Listed below are 7 crystals of space group P2_1/c with their volume per atom, effective electron mass and lattice parameter b. These are calculated values, obtained with r2SCAN in GPAW.

| crystal | volume per atom (Å³) | electron mass (mₑ) | b (Å) |
|---|---|---|---|
| NaCO2 | 11.668 | 2.470 | 5.26 |
| MnHO2 | 8.529 | 1.580 | 5.29 |
| HfO2 | 11.540 | 1.376 | 5.19 |
| IrAs2 | 17.604 | 1.167 | 6.09 |
| IrP2 | 15.265 | 0.818 | 5.80 |
| InAgBr4 | 29.437 | 0.565 | 6.46 |
| ZnP2 | 19.563 | 0.299 | 7.26 |

The lattice parameter b and the effective electron mass tend to move in opposite directions: crystals with a larger lattice parameter b mostly show a smaller effective electron mass. For NaCO2 and HfO2 the tendency is reversed. The lattice parameter b is 5.26 Å for NaCO2 and 5.19 Å for HfO2, while the effective electron mass is 2.470 mₑ and 1.376 mₑ, so that the effective electron mass of NaCO2 is larger despite its larger lattice parameter b. The mean effective electron mass is 1.809 mₑ for the 3 crystals that contain oxygen, against 0.712 mₑ for the rest.